**Calculated band gaps for crystals of space group Cmm2**

Using GPAW at the WC level, we have calculated the band gaps of 7 crystals of space group Cmm2, and the table below sets them side by side. The crystal structures used here had been relaxed beforehand with r2SCAN. We should add that the mean atomic mass does not come from the calculations, since it is fixed by the chemical formula alone.

| crystal | mean atomic mass (u) | band gap (eV) |
|---|---|---|
| Si5GePb2 | 78 | 0.000 |
| Hf2NbVO8 | 52 | 0.000 |
| Si5GeSn2 | 56 | 0.152 |
| TiIr2WO8 | 62 | 0.590 |
| Ta2MoO8 | 53 | 1.279 |
| SiGeSn2O8 | 39 | 1.514 |
| MgCdB4H16 | 9 | 4.357 |

In most cases, a crystal with a larger band gap has a lower mean atomic mass, though this should be read as a tendency rather than a strict rule. Looking closely, TiIr2WO8 and Hf2NbVO8 do not fit the pattern. The band gap is 0.590 eV for TiIr2WO8 and 0.000 eV for Hf2NbVO8, while the mean atomic mass is 62 u for TiIr2WO8 and 52 u for Hf2NbVO8, so the mean atomic mass of TiIr2WO8 is higher.